The table lists the calculated minimum direct gaps of 11 crystals that contain gallium, obtained with WC in GPAW. Before the calculations, each structure was relaxed with PBEsol. The mean atomic mass follows from the formula and is not a calculated result.

| crystal | mean atomic mass (u) | minimum direct gap (eV) |
|---|---|---|
| GaInHgTe4 (Aem2) | 128 | 0.27 |
| GaInHgSe4 (Aem2) | 100 | 0.29 |
| GaBSbAs (R3m) | 69 | 0.80 |
| Ga3AlAs4 (P3m1) | 67 | 0.60 |
| GaAlAs2 (I-42d) | 62 | 1.18 |
| GaInP2 (P-4m2) | 62 | 0.94 |
| K2NaGaAs2 (Ibam) | 53 | 0.92 |
| GaInCu2O4 (P-3m1) | 47 | 1.00 |
| GaInO3 (R32) | 47 | 1.79 |
| Ga3InO6 (Cm) | 42 | 1.79 |
| Ga2O3 (R-3c) | 37 | 2.91 |

The minimum direct gap ranges from 0.27 eV for GaInHgTe4 to 2.91 eV for Ga2O3. Where the minimum direct gap is larger, the mean atomic mass is mostly lower. One exception is GaAlAs2, whose minimum direct gap (1.18 eV) is larger than that of K2NaGaAs2 (0.92 eV) while its mean atomic mass (62 u) is higher than that of K2NaGaAs2 (53 u). Averaged over the 4 crystals that contain oxygen, the minimum direct gap is 1.87 eV. The remaining crystals average 0.71 eV.